Volume per atom and maximum atomic spin moment of crystals of three elements

VASP calculations at the PBE level gave the volume per atom and maximum atomic spin moment of 16 crystals of three elements shown in the table. The mean atomic mass depends only on the formula and is therefore not a calculated result.

| crystal | structure | volume per atom (Å³) | mean atomic mass (u) | max. spin moment of an atom (μB) |
|---|---|---|---|---|
| Cr5B4C2 | Cmmm | 8.1 | 30 | 1.6 |
| CrMoC2 | R-3m | 9.6 | 43 | 1.8 |
| Nb3Ni20C6 | Fm-3m | 10.0 | 53 | 0.0 |
| ScFe12B6 | R-3m | 10.1 | 41 | 2.1 |
| Ni5Mo3B2 | P4/mbm | 11.2 | 60 | 0.0 |
| Fe2Ni5Cu | Pmmm | 11.3 | 59 | 2.9 |
| HfFeO3 | R-3 | 11.8 | 56 | 3.6 |
| LuNi4P2 | P4_2/mnm | 12.6 | 67 | 0.0 |
| Zr2Co12As7 | P-6 | 13.1 | 67 | 1.0 |
| Lu6Mn17Cr6 | Fm-3m | 14.5 | 79 | 2.1 |
| Nb3Ni2Ir | Pmma | 15.1 | 98 | 0.0 |
| CoCuHg2 | P4/mmm | 16.4 | 131 | 1.4 |
| Ni4W5Sb4 | I4/m | 16.7 | 126 | 0.0 |
| Lu3Ga8Fe3 | Immm | 16.9 | 89 | 2.3 |
| Ca3Cr4Ga4 | I-43m | 20.8 | 55 | 0.0 |
| Ba2Mn3Ge | Pmc2_1 | 27.8 | 85 | 3.5 |

The values show no clear connection between mean atomic mass and maximum atomic spin moment. Although HfFeO3 and Ca3Cr4Ga4 are close in mean atomic mass, at 56 u and 55 u, their maximum atomic spin moment values of 3.6 μB and 0.0 μB are clearly different.